**Minimum optical phonon frequency and volume per atom of crystals of space group Pmmm that contain sulfur**

This table gives calculated values of the minimum optical phonon frequency and volume per atom for 13 crystals of space group Pmmm that contain sulfur. All calculations were carried out with SevenNet-0 in SevenNet.

```
crystal     min. optical phonon at Γ (cm⁻¹)  volume per atom (Å³)
HfSi2SnS8                              -251                21.012
Ge4TeSeS2                              -174                22.909
Hg4TeSeS2                              -163                24.642
CuPbSO                                 -160                17.672
Ge3Pb3Te5S                             -150                30.564
Sn4TeSeS2                              -131                27.655
Hg3Pb3Te5S                             -122                31.256
Cd3Pb3Te5S                             -113                30.783
MgZnCd2S4                               -92                19.232
Cd4TeSeS2                               -77                23.757
Pb4TeSeS2                               -72                29.961
CdPb3S4                                 -57                25.519
NiPt3S4                                  44                18.380
```

No clear trend links the minimum optical phonon frequency to the volume per atom in these results. The minimum optical phonon frequency hardly distinguishes Hg4TeSeS2 from CuPbSO, with -163 cm⁻¹ against -160 cm⁻¹. The volume per atom, by contrast, is 24.642 Å³ for Hg4TeSeS2 and 17.672 Å³ for CuPbSO. Look down the phonon frequencies in the table above. A negative number there stands for an imaginary frequency, and this tells us that the structure is unstable in this form. Bear in mind that these calculations say nothing about whether every crystal here can be synthesised. Some are known only as computed structures.